Calculated band gap and maximum zone-centre phonon frequency without LO shift for crystals of space group P2_1/m that contain germanium

The table lists 15 crystals of space group P2_1/m that contain germanium with their band gap and maximum zone-centre phonon frequency without LO shift. We calculated these values with PBEsol, using the unnamed plane-wave code.

| crystal | band gap (eV) | max. phonon at Γ, no LO shift (cm⁻¹) |
|---|---|---|
| NiPdSiGe | 0.000 | 363.49 |
| Ti2SiGe | 0.000 | 454.51 |
| PdPtSiGe | 0.000 | 366.53 |
| GeSn2P4 | 0.000 | 390.32 |
| SiGeSn2 | 0.000 | 364.76 |
| CoNiSiGe | 0.000 | 411.43 |
| NiPtSiGe | 0.000 | 371.89 |
| Ge3P2N2 | 0.164 | 834.63 |
| Si3Ge | 0.180 | 494.64 |
| SiGe | 0.399 | 483.89 |
| GeSn2N4 | 0.533 | 833.68 |
| Hf2GeN4 | 1.521 | 880.42 |
| SiGeSnN4 | 1.749 | 959.65 |
| GeSO3 | 3.126 | 919.05 |
| Si2GeN4 | 3.619 | 1009.54 |

For the 5 crystals that contain nitrogen, the band gap averages 1.517 eV. For the others, it averages 0.370 eV. A larger band gap usually goes with a higher maximum zone-centre phonon frequency without LO shift in this set. The trend does not hold for SiGe and Ge3P2N2. SiGe has a band gap of 0.399 eV, which is larger than the 0.164 eV of Ge3P2N2. Its maximum zone-centre phonon frequency without LO shift of 483.89 cm⁻¹ is still lower than the 834.63 cm⁻¹ of Ge3P2N2.